The table listed the band gap and mean nearest-neighbour distance of 12 crystals of space group Cm, calculated with PBEsol in VASP. The column of mean atomic masses was obtained from the formulas, not from the calculations.

| crystal | mean atomic mass (u) | band gap (eV) | mean nearest-neighbour distance (Å) |
|---|---|---|---|
| In6Sb2As3P | 99.02 | 0.00 | 2.735 |
| In12BiSb4AsP6 | 97.28 | 0.00 | 2.613 |
| Ga2In2SbAs3 | 89.45 | 0.00 | 2.531 |
| CoNiPdRuSi8 | 45.82 | 0.00 | 2.325 |
| LaAs3O8 | 40.97 | 1.94 | 1.837 |
| Si5SnPbC5 | 43.87 | 0.00 | 1.956 |
| Cd4TeSe2S | 95.91 | 0.27 | 2.606 |
| Al3GaIn2As3N3 | 53.92 | 0.00 | 2.083 |
| TaNb3N4O4 | 48.31 | 1.79 | 1.938 |
| Ge2Bi2Te3Se2 | 122.66 | 0.20 | 2.763 |
| FeCoB | 41.86 | 0.00 | 2.095 |
| Sc2TaNbO8 | 40.98 | 3.32 | 1.933 |

- The table showed a tendency for crystals of larger mean nearest-neighbour distance to have a higher mean atomic mass.
- Compared with TaNb3N4O4, FeCoB had a larger mean nearest-neighbour distance, 2.095 Å against 1.938 Å, but a lower mean atomic mass, 41.86 u against 48.31 u, contrary to the tendency.
- Ge2Bi2Te3Se2 showed the largest mean nearest-neighbour distance in the table (2.763 Å), while the smallest mean nearest-neighbour distance, 1.837 Å, was found for LaAs3O8.

The band gaps from PBEsol were likely to be smaller than measured ones, which is usual for this method.